### Films that contain zirconium: work function and density of states near the Fermi level

The table below gives the work function and density of states near the Fermi level of 8 films that contain zirconium, calculated with r2SCAN in VASP. Before these calculations, the crystal structures were relaxed with PBE.

```
crystal        crystal structure    film  work function (eV)  DOS within 0.2 eV of the Fermi level (states/eV per atom)
Zr2HfN3(001)              I4/mmm  13.8 Å                2.02                                                       0.32
ZrTa2Si6(001)               C222  20.1 Å                4.11                                                       0.35
ZrHf4N5(010)                Immm   6.8 Å                2.11                                                       0.35
ZrSi2(001)                  Cmcm   7.4 Å                4.36                                                       0.38
ZrWN2(11-20)               P-6m2   3.7 Å                2.94                                                       0.44
ZrSn2(010)                  Fddd   9.7 Å                4.30                                                       0.54
Zr2Zn(100)                I4/mmm   4.9 Å                3.44                                                       1.03
ZrIr3(111)            Cu3Au type   6.9 Å                4.83                                                       1.07
```

The highest density of states near the Fermi level in the table belongs to ZrIr3(111), at 1.07 states/eV per atom, and the lowest to Zr2HfN3(001), at 0.32 states/eV per atom. Where the work function is larger, the density of states near the Fermi level is generally higher too. Compare ZrSi2(001) with Zr2Zn(100): the work function is 4.36 eV for ZrSi2(001) and 3.44 eV for Zr2Zn(100), so larger for ZrSi2(001), whereas the density of states near the Fermi level of ZrSi2(001), 0.38 states/eV per atom, is lower than that of Zr2Zn(100), 1.03 states/eV per atom.